Outward shift of the neighbours and maximum shift of a host atom of point defects in crystals that contain nitrogen

UPET calculations with PET-MAD-S 1.6 gave the outward shift of the neighbours and maximum shift of a host atom of the 8 point defects in crystals that contain nitrogen set out in the table.

```
crystal,crystal structure,defect,mean outward shift of neighbours (Å),max. shift of a host atom (Å)
Sc3GaN4,P4/mmm,"Ga vacancy, cell of 31 atoms",0.17,0.19
ZrHf2TiC2N2,P4/mmm,"Ti vacancy, cell of 31 atoms",0.14,0.15
Hf4CN2,I4/mmm,"Hf vacancy (5-fold site), cell of 34 atoms",0.11,0.12
TaWN2,P-6m2,"W vacancy, cell of 35 atoms",0.09,0.13
MoN,P6_3/mmc,"Mo vacancy (site 2 of 2), cell of 31 atoms",0.02,0.08
WMo3N4,P-3m1,"Mo-on-W antisite, cell of 32 atoms",0.01,0.01
Hf5N5O2,C2/m,"N vacancy (site 3 of 3), cell of 35 atoms",-0.01,0.14
Hf4TiCN4,R3m,"C-on-N antisite (site 3 of 4), cell of 30 atoms",-0.02,0.03
```

Of the crystals listed, the Ga vacancy in Sc3GaN4 has the largest outward shift of the neighbours, at 0.17 Å, whilst the C-on-N antisite in Hf4TiCN4 has the smallest, at -0.02 Å. Taken across the table, the crystals with the larger maximum shift of a host atom mostly show the larger outward shift of the neighbours too. Compare the N vacancy in Hf5N5O2 and the Hf vacancy in Hf4CN2. Although the N vacancy in Hf5N5O2 has the larger maximum shift of a host atom (0.14 Å, with 0.12 Å for the Hf vacancy in Hf4CN2), its outward shift of the neighbours is smaller, at -0.01 Å against 0.11 Å.